Listed below are 16 crystals of two elements together with their minimum direct gap and mean nearest-neighbour distance. These values were obtained from calculations with PW91 performed in Quantum ESPRESSO 7.5. Unlike the other columns, the mean atomic mass was derived from the formula of each crystal rather than calculated.

| crystal | minimum direct gap (eV) | mean nearest-neighbour distance (Å) | mean atomic mass (u) |
|---|---|---|---|
| SiO2 (P6_222) | 5.8 | 1.6206 | 20.0 |
| SiO2 (rutile) | 5.2 | 1.7727 | 20.0 |
| SiO2 (C222_1) | 5.7 | 1.6183 | 20.0 |
| Si3N4 (I-43d) | 4.3 | 1.7560 | 20.0 |
| SiC (zinc blende) | 4.6 | 1.8972 | 20.0 |
| SiC (R3m) | 3.3 | 1.8944 | 20.0 |
| GeO2 (P4_2/mnm) | 1.3 | 1.8993 | 34.9 |
| ZnO (zinc blende) | 0.7 | 1.9997 | 40.7 |
| BAs (zinc blende) | 3.3 | 2.0867 | 42.9 |
| SnO2 (P4_2/nmc) | 0.8 | 2.0453 | 50.2 |
| In2O3 (R-3c) | 1.1 | 2.1480 | 55.5 |
| CdS (zinc blende) | 1.0 | 2.5674 | 72.2 |
| Lu2O3 (P-3m1) | 4.3 | 2.2001 | 79.6 |
| HfC (zinc blende) | 0.3 | 2.1909 | 95.3 |
| ZnTe (zinc blende) | 1.1 | 2.6713 | 96.5 |
| PtS (P4_2/mmc) | 0.4 | 2.3352 | 113.6 |

Of the crystals in the table, SiO2 (P6_222) had the largest minimum direct gap, at 5.8 eV, and HfC the smallest, at 0.3 eV. On the whole, the mean atomic mass decreased as the minimum direct gap increased, so that crystals with a larger minimum direct gap mostly had a lower mean atomic mass. A comparison of Lu2O3 and ZnO gave a contrary result: Lu2O3 had a larger minimum direct gap (4.3 eV, against 0.7 eV for ZnO), but its mean atomic mass was higher (79.6 u, against 40.7 u). Separating the 6 crystals that contain silicon from the others gave a mean minimum direct gap of 4.8 eV for the former and 1.4 eV for the latter.